The table lists the density of states near the Fermi level, surface energy and work function of 16 films that contain zirconium, calculated with PBE in GPAW.

\begin{tabular}{lrrrrr}
\hline
crystal & crystal structure & film & DOS within 0.2 eV of the Fermi level (states/eV per atom) & surface energy (J/m²) & work function (eV) \\
\hline
ZrTa2C3(10-10) & P-3m1 & 8.4 Å & 0.3 & 3.56 & 4.449 \\
ZrN(110) & rock salt & 6.5 Å & 0.5 & 2.65 & 2.989 \\
Zr2BC(10-10) & R-3m & 4.8 Å & 0.7 & 2.51 & 3.496 \\
Zr2HfN3(100) & P2\_1/m & 16.8 Å & 0.4 & 2.49 & 3.738 \\
ZrTa2Si6(001) & C222 & 6.7 Å & 0.9 & 2.34 & 4.075 \\
Zr2NiP(010) & P2\_1/m & 7.3 Å & 0.9 & 1.99 & 3.569 \\
ZrHfSi4(010) & Amm2 & 7.4 Å & 0.7 & 1.90 & 4.534 \\
Zr2InNi2(100) & P4/mbm & 10.8 Å & 0.9 & 1.88 & 3.665 \\
ZrSi(001) & Cmcm & 13.2 Å & 0.4 & 1.77 & 3.564 \\
Zr2Ni(101) & I4/mcm & 8.2 Å & 1.3 & 1.75 & 3.514 \\
Zr2CuOs(110) & P4/mmm & 6.9 Å & 0.8 & 1.62 & 3.998 \\
Zr3CN2(010) & Immm & 9.3 Å & 0.2 & 1.42 & 2.513 \\
ZrHfN2(110) & P4/mmm & 6.9 Å & 0.3 & 1.41 & 2.192 \\
Zr2Si3Ge(001) & C2/m & 14.9 Å & 0.2 & 1.25 & 4.207 \\
ZrSn2(010) & Fddd & 7.3 Å & 0.5 & 1.00 & 4.317 \\
ZrWN2(11-20) & P-6m2 & 7.3 Å & 0.3 & 0.94 & 2.858 \\
\hline
\end{tabular}

Sorting by work function does not sort the crystals by surface energy in any clear way. ZrHfSi4(010) has the largest work function in the table, 4.534 eV. ZrHfN2(110) has the smallest work function, 2.192 eV. The mean work function is 2.858 eV among the 5 crystals that contain nitrogen and 3.944 eV among the rest.